### Computed minimum direct gap, Young's modulus and transverse speed of sound of selected crystals of space group Pmm2

The minimum direct gap, Young's modulus and transverse speed of sound given here for 9 crystals of space group Pmm2 are calculated values (LDA, VASP). Unlike the other columns, the mean atomic mass was derived from the formula. The calculations give no information on the synthesizability of all of these crystals. Several exist only as computed structures.

| crystal | minimum direct gap (eV) | mean atomic mass (u) | Young's modulus (GPa) | transverse speed of sound (km/s) |
|---|---|---|---|---|
| BaSrHfTiO6 | 2.5 | 54.7 | 253.6 | 3.78 |
| Al4AsP3 | 1.3 | 34.5 | 116.0 | 4.06 |
| SrZr2PbO6 | 3.4 | 57.3 | 166.1 | 3.05 |
| AlTlAsP | 0.2 | 84.3 | 84.1 | 2.37 |
| NaLaTi2O6 | 2.1 | 35.4 | 264.5 | 4.44 |
| MgZn2CdO4 | 0.8 | 41.4 | 94.5 | 2.48 |
| Al6Sb2As3P | 0.8 | 55.1 | 93.7 | 3.10 |
| BaSrZrTiO6 | 2.5 | 46.0 | 228.8 | 3.93 |
| BaSrTiSnO6 | 3.1 | 48.8 | 246.6 | 3.93 |

Of the crystals in the table, NaLaTi2O6 has the highest transverse speed of sound (4.44 km/s) and AlTlAsP the lowest transverse speed of sound (2.37 km/s). For most pairs of crystals in the table, the one with the higher mean atomic mass has the lower transverse speed of sound. Compared with MgZn2CdO4, BaSrHfTiO6 has a higher mean atomic mass (54.7 u against 41.4 u) and nevertheless a higher transverse speed of sound (3.78 km/s against 2.48 km/s). A mean transverse speed of sound of 4.02 km/s is found for the 4 crystals that contain titanium, and one of 3.01 km/s for the rest.